Values of formation energy, maximum zone-centre phonon frequency without LO shift and minimum direct gap across crystals of three elements

The table lists the formation energy, maximum zone-centre phonon frequency without LO shift and minimum direct gap of 11 crystals of three elements, calculated with LDA in SIESTA.

| crystal | structure | formation energy (eV/atom) | max. phonon at Γ, no LO shift (cm⁻¹) | minimum direct gap (eV) |
|---|---|---|---|---|
| Pb2SeS | P4/nmm | -0.6407 | 190.2 | 0.2 |
| BiTeF | P6_3mc | -1.1907 | 212.1 | 1.4 |
| TiSnBr6 | Fm-3m | -1.2358 | 223.4 | 1.3 |
| LiSbTe2 | R-3m | -0.4620 | 226.7 | 0.7 |
| WMo3Te8 | Pmm2 | -0.2000 | 289.8 | 0.7 |
| HfSeS | P3m1 | -1.5986 | 311.3 | 1.4 |
| MgPbS2 | P3m1 | -0.9082 | 335.5 | 1.4 |
| MgHgS2 | P6_3mc | -0.9037 | 383.7 | 0.9 |
| HfCdO3 | R-3 | -3.0048 | 667.7 | 3.3 |
| MgHfO3 | I4/mcm | -3.3856 | 934.6 | 2.1 |
| GaBN2 | P3m1 | -0.9871 | 1078.1 | 3.6 |

With 3.6 eV, GaBN2 shows the largest minimum direct gap. Pb2SeS shows the smallest, with 0.2 eV. A higher formation energy mostly goes with a smaller minimum direct gap. GaBN2 departs from this trend: its formation energy of -0.9871 eV/atom exceeds the -1.5986 eV/atom of HfSeS, yet its minimum direct gap of 3.6 eV is larger than the 1.4 eV of HfSeS. A further exception is MgPbS2: its formation energy is higher than that of TiSnBr6 (-0.9082 eV/atom against -1.2358 eV/atom), yet its minimum direct gap is larger (1.4 eV against 1.3 eV).